## Crystals of space group Pm compared by effective hole masses

This section collects effective hole masses for 8 crystals of space group Pm. The values are results of GLLB-SC calculations carried out with GPAW. Structural relaxation had been done separately, with PBEsol, prior to the calculations reported here. Note on the table: the mean atomic mass follows from the formula and is not an output of the calculations.

```json
[
  {"crystal": "Si8GeSnC10", "mean atomic mass (u)": 26.8, "hole mass (mₑ)": 0.656},
  {"crystal": "Al3InN4", "mean atomic mass (u)": 31.5, "hole mass (mₑ)": 0.916},
  {"crystal": "Ga3AlN4", "mean atomic mass (u)": 36.5, "hole mass (mₑ)": 0.522},
  {"crystal": "Al3InP4", "mean atomic mass (u)": 40.0, "hole mass (mₑ)": 0.433},
  {"crystal": "TaNb2VO10", "mean atomic mass (u)": 41.3, "hole mass (mₑ)": 2.816},
  {"crystal": "Zn3CdSeS3", "mean atomic mass (u)": 60.5, "hole mass (mₑ)": 0.459},
  {"crystal": "Al3InAs4", "mean atomic mass (u)": 61.9, "hole mass (mₑ)": 0.299},
  {"crystal": "Mg2Zn2Te3Se", "mean atomic mass (u)": 80.1, "hole mass (mₑ)": 0.358}
]
```

The largest effective hole mass in the table belongs to TaNb2VO10, at 2.816 mₑ, and the smallest to Al3InAs4, at 0.299 mₑ. The mean atomic mass and the effective hole mass tend to move in opposite directions: a higher mean atomic mass usually comes with a smaller effective hole mass.

An exception is found in TaNb2VO10 and Si8GeSnC10. The mean atomic mass is 41.3 u for TaNb2VO10 and 26.8 u for Si8GeSnC10, so TaNb2VO10 has the higher mean atomic mass, while its effective hole mass, 2.816 mₑ, is larger than that of Si8GeSnC10, 0.656 mₑ. The series Al3InN4 0.916 mₑ, Al3InP4 0.433 mₑ, Al3InAs4 0.299 mₑ replaces one element by the next one down the same group, and the effective hole mass decreases with every step.